## Elastic constant C44, bulk modulus and mean nearest-neighbour distance for a set of crystals of space group P6_3/mmc that contain silicon

The table below lists the elastic constant C44, bulk modulus and mean nearest-neighbour distance of 9 crystals of space group P6_3/mmc that contain silicon, all calculated at the PET-MAD-S 1.6 level with UPET.

| crystal | C44 (GPa) | bulk modulus (GPa) | mean nearest-neighbour distance (Å) |
|---|---|---|---|
| Si | 46 | 87.23 | 2.356 |
| CuAgSi | 2 | 108.03 | 2.549 |
| Ti3AlSi2 | 106 | 110.17 | 2.541 |
| Ti3SiGe2 | 108 | 111.99 | 2.565 |
| HfTiSi | 76 | 127.39 | 2.683 |
| Ti3SiB2 | 133 | 149.36 | 2.297 |
| Zr4SiC3 | 131 | 171.03 | 2.374 |
| V4SiC3 | 162 | 216.49 | 2.099 |
| Ta4SiC3 | 175 | 217.57 | 2.263 |

Taken as a whole, the table shows the elastic constant C44 increasing with the bulk modulus, albeit not in every case. Compare CuAgSi with Si. With 108.03 GPa against 87.23 GPa, CuAgSi has a higher bulk modulus, yet its elastic constant C44 of 2 GPa is lower than the 46 GPa of Si.